### Table of minimum direct gap and mean nearest-neighbour distance for films that contain zinc

r2SCAN calculations in VASP 6.6.1 supply the minimum direct gap and mean nearest-neighbour distance for the 13 films that contain zinc of this table.

```json
[
  {"crystal": "ZnO(110)", "crystal structure": "rock salt", "film": "12.1 Å", "minimum direct gap (eV)": 0.54, "mean nearest-neighbour distance (Å)": 2.0659},
  {"crystal": "Mg4ZnO5(100)", "crystal structure": "C2/m", "film": "12.9 Å", "minimum direct gap (eV)": 0.58, "mean nearest-neighbour distance (Å)": 1.9941},
  {"crystal": "SrZnAsF(100)", "crystal structure": "P4/nmm", "film": "8.1 Å", "minimum direct gap (eV)": 1.42, "mean nearest-neighbour distance (Å)": 2.4333},
  {"crystal": "LuZnCuAs2(11-20)", "crystal structure": "P3m1", "film": "4.0 Å", "minimum direct gap (eV)": 1.55, "mean nearest-neighbour distance (Å)": 2.4794},
  {"crystal": "Zn4HgTe5(11-20)", "crystal structure": "R3m", "film": "6.5 Å", "minimum direct gap (eV)": 1.81, "mean nearest-neighbour distance (Å)": 2.6216},
  {"crystal": "ZnSe(10-10)", "crystal structure": "wurtzite", "film": "10.4 Å", "minimum direct gap (eV)": 2.23, "mean nearest-neighbour distance (Å)": 2.3982},
  {"crystal": "ZnPbS2(11-20)", "crystal structure": "R3m", "film": "7.8 Å", "minimum direct gap (eV)": 2.26, "mean nearest-neighbour distance (Å)": 2.3995},
  {"crystal": "ZnTe(110)", "crystal structure": "zinc blende", "film": "8.7 Å", "minimum direct gap (eV)": 2.33, "mean nearest-neighbour distance (Å)": 2.5976},
  {"crystal": "Zn2TeS(11-20)", "crystal structure": "R3m", "film": "6.1 Å", "minimum direct gap (eV)": 2.36, "mean nearest-neighbour distance (Å)": 2.3622},
  {"crystal": "Zn2CdS3(110)", "crystal structure": "Cmc2_1", "film": "5.8 Å", "minimum direct gap (eV)": 2.79, "mean nearest-neighbour distance (Å)": 2.3080},
  {"crystal": "MgZn2CdS4(010)", "crystal structure": "Cm", "film": "9.8 Å", "minimum direct gap (eV)": 2.95, "mean nearest-neighbour distance (Å)": 2.3397},
  {"crystal": "MgZnO2(001)", "crystal structure": "I4_1/amd", "film": "10.6 Å", "minimum direct gap (eV)": 3.49, "mean nearest-neighbour distance (Å)": 2.0954},
  {"crystal": "Ta2ZnO6(100)", "crystal structure": "P4_2/mnm", "film": "7.1 Å", "minimum direct gap (eV)": 3.61, "mean nearest-neighbour distance (Å)": 1.8960}
]
```

Across these crystals, the minimum direct gap gives no clear guide to the mean nearest-neighbour distance. The largest mean nearest-neighbour distance is found for Zn4HgTe5(11-20) and the smallest for Ta2ZnO6(100), with 2.6216 Å and 1.8960 Å.